This table gives calculated minimum direct gap and lattice thermal conductivity at 300 K for 9 crystals of space group Cmmm that contain oxygen. All values come from PBEsol calculations that we run in the unnamed plane-wave code.

| crystal | minimum direct gap (eV) | lattice thermal conductivity at 300 K (W/(m K)) |
|---|---|---|
| Si3GeO8 | 3.87 | 44 |
| Si3SnO8 | 3.36 | 23 |
| HfSiSn2O8 | 2.17 | 10 |
| HfSn3O8 | 1.85 | 24 |
| TiSi3O8 | 1.75 | 24 |
| SiGeSn2O8 | 1.43 | 25 |
| SiSn3O8 | 1.26 | 23 |
| GeSn3O8 | 0.89 | 25 |
| SiSn2PbO8 | 0.22 | 12 |

The lattice thermal conductivity at 300 K does not follow the minimum direct gap in any clear way here. Of all the crystals here, Si3GeO8 shows the largest minimum direct gap, at 3.87 eV, while SiSn2PbO8 shows the smallest minimum direct gap, at 0.22 eV.